**Calculated mean nearest-neighbour distance and maximum atomic spin moment of crystals that contain cobalt**

For this part of the work we calculated the mean nearest-neighbour distance and maximum atomic spin moment of 9 crystals that contain cobalt, using PBE as implemented in Quantum ESPRESSO 7.5, and the results are collected in the table below. The mean atomic mass in the table is not a result of the calculations but follows directly from the formula.

```
crystal              mean nearest-neighbour distance (Å)  mean atomic mass (u)  max. spin moment of an atom (μB)
Hf2CoPd (Heusler)                                 2.8099                130.58                              0.00
CoAu (P4/mmm)                                     2.7326                127.95                              1.91
Al4CoRhIr2 (P4/mmm)                               2.5550                 81.78                              0.59
FeCo2 (CdI2 type)                                 2.4828                 57.90                              2.56
Mn2Fe4CoNi (Pmmm)                                 2.4609                 56.36                              2.91
Ga2Fe3Co3C (P4mm)                                 2.1768                 55.09                              2.31
CrFeCoMo3B4 (Pm)                                  2.0801                 49.79                              1.79
Sr2CoReO6 (I4/m)                                  2.0751                 51.64                              2.34
BeCo2O3 (Imm2)                                    1.7430                 29.15                              2.05
```

The largest mean nearest-neighbour distance in the table belongs to Hf2CoPd (2.8099 Å), and the smallest to BeCo2O3 (1.7430 Å). On the whole, crystals with a higher mean atomic mass also tend to have a larger mean nearest-neighbour distance, although the trend is not without exceptions. This tendency does not hold everywhere. Sr2CoReO6 has a higher mean atomic mass than CrFeCoMo3B4 (51.64 u against 49.79 u), yet its mean nearest-neighbour distance of 2.0751 Å is smaller than the 2.0801 Å of CrFeCoMo3B4.